**Computed mean nearest-neighbour distance, estimated Vickers hardness and Poisson's ratio of crystals that contain antimony**

The table below gives the mean nearest-neighbour distance, estimated Vickers hardness and Poisson's ratio of 17 crystals that contain antimony, all calculated with PET-OMat-S in UPET.

| crystal | mean nearest-neighbour distance (Å) | estimated Vickers hardness (GPa) | Poisson's ratio |
|---|---|---|---|
| AlGa6Sb3As4 (R3m) | 2.5429 | 5 | 0.2431 |
| B8SbAsP6 (Amm2) | 1.9860 | 20 | 0.1406 |
| AlGa5Sb6 (R3) | 2.6894 | 4 | 0.2429 |
| Al3GaSbAs3 (Imm2) | 2.5107 | 5 | 0.2467 |
| Al5Sb3As2 (I-4m2) | 2.5871 | 5 | 0.2582 |
| Ga3SbAs2 (I-4m2) | 2.5410 | 5 | 0.2411 |
| Al2Ga3SbAs4 (R3m) | 2.5026 | 6 | 0.2441 |
| AlGaIn2SbAs3 (Pmm2) | 2.5789 | 4 | 0.2651 |
| Ga4Sb3P (P-43m) | 2.5427 | 5 | 0.2443 |
| Al2Ga3In4BSb10 (C2) | 2.6469 | 4 | 0.2696 |
| AlIn2Sb2P (I-4m2) | 2.6635 | 4 | 0.2830 |
| Al3Ga2Sb3As2 (R3m) | 2.5767 | 5 | 0.2504 |
| Al3Sb2As (I-4m2) | 2.6054 | 5 | 0.2556 |
| Al3GaSb3As (Amm2) | 2.6017 | 4 | 0.2557 |
| Ga3In3SbAsP4 (Pm) | 2.4888 | 5 | 0.2620 |
| Ga2InSbP2 (I-4m2) | 2.5031 | 5 | 0.2529 |
| Al3Ga3SbAs5 (P3m1) | 2.5071 | 6 | 0.2414 |

On the whole, the estimated Vickers hardness is lower where the mean nearest-neighbour distance is larger. An exception is Al3Sb2As: its mean nearest-neighbour distance is larger than that of AlGaIn2SbAs3 (2.6054 Å against 2.5789 Å), yet its estimated Vickers hardness is higher (5 GPa against 4 GPa). The mean nearest-neighbour distance ranges from 1.9860 Å for B8SbAsP6 to 2.6894 Å for AlGa5Sb6.